# Calculated mean nearest-neighbour distance, Fermi velocity, density and net spin moment per atom of crystals of space group I-4m2

This memo reports the mean nearest-neighbour distance, Fermi velocity, density and net spin moment per atom of 6 crystals of space group I-4m2. All values were calculated with PBE using VASP.

\begin{tabular}{lrrrr}
\hline
crystal & mean nearest-neighbour distance (Å) & mean Fermi velocity (×10⁵ m/s) & density (g/cm³) & net moment per atom (μB) \\
\hline
MnFeNi2 & 2.51 & 2.927 & 8.0 & 1.84 \\
FeCoNi2 & 2.49 & 2.476 & 8.7 & 1.38 \\
MnFeCo2 & 2.45 & 2.566 & 8.9 & 0.97 \\
MnFePd2 & 2.69 & 3.215 & 9.3 & 1.89 \\
FeCoPd2 & 2.67 & 2.608 & 10.0 & 1.35 \\
FeCoPt2 & 2.68 & 2.811 & 15.2 & 1.36 \\
\hline
\end{tabular}

As a rule, though not without exceptions, the crystals with the larger net spin moment per atom are also those with the higher Fermi velocity. The tendency is not followed by FeCoNi2 and FeCoPd2. Here FeCoNi2 has the larger net spin moment per atom, 1.38 μB compared with 1.35 μB, while its Fermi velocity of 2.476 ×10⁵ m/s is lower than the value of 2.608 ×10⁵ m/s for FeCoPd2. Substituting one element by its heavier group neighbours does not change the net spin moment per atom monotonically (FeCoNi2 1.38 μB, FeCoPd2 1.35 μB, FeCoPt2 1.36 μB).